Calculations with r2SCAN in the unnamed plane-wave code gave the maximum shift of a host atom, gap between filled and empty levels and outward shift of the neighbours of 9 point defects in crystals that contain nitrogen. The table shows the results.

```
crystal     crystal structure                                               defect  max. shift of a host atom (Å)  gap between filled and empty levels (eV)  mean outward shift of neighbours (Å)
GaAlN2                    R3m                  Ga-on-Al antisite, cell of 28 atoms                          0.051                                       3.1                                 0.051
Al2GaN3                Cmc2_1                  Al-on-Ga antisite, cell of 48 atoms                          0.055                                       4.0                                −0.049
YSc2In2N5                C2/m                  In-on-Sc antisite, cell of 30 atoms                          0.065                                       2.2                                 0.050
AlGa5As4N2               P3m1    Ga-on-As antisite (site 3 of 4), cell of 48 atoms                          0.071                                       0.0                                −0.010
ScAlN2                 Pna2_1            N vacancy (site 1 of 2), cell of 31 atoms                          0.092                                       0.4                                −0.041
Sc3AlN4                  Cmmm  N vacancy (next to 1 Al and 5 Sc), cell of 31 atoms                          0.137                                       0.0                                 0.066
Mg2SiSnN4                  Pc            N vacancy (site 1 of 4), cell of 31 atoms                          0.188                                       0.6                                 0.101
Li2MnN2                 P-3m1                         Mn vacancy, cell of 44 atoms                          0.254                                       0.1                                 0.154
ZnN6                       C2                         Zn vacancy, cell of 27 atoms                          0.814                                       0.4                                 0.231
```

The outward shift of the neighbours tends to follow the maximum shift of a host atom. When the maximum shift of a host atom is larger, the outward shift of the neighbours is mostly larger. The N vacancy in ScAlN2 and the Ga-on-Al antisite in GaAlN2 break the pattern. The maximum shift of a host atom is 0.092 Å for the N vacancy in ScAlN2 and 0.051 Å for the Ga-on-Al antisite in GaAlN2. The outward shift of the neighbours is −0.041 Å for the N vacancy in ScAlN2 and 0.051 Å for the Ga-on-Al antisite in GaAlN2, so that of the N vacancy in ScAlN2 is smaller. The maximum shift of a host atom ranges from 0.051 Å for the Ga-on-Al antisite in GaAlN2 to 0.814 Å for the Zn vacancy in ZnN6. The 5 crystals that contain aluminium have a mean maximum shift of a host atom of 0.081 Å. The others have a mean of 0.330 Å.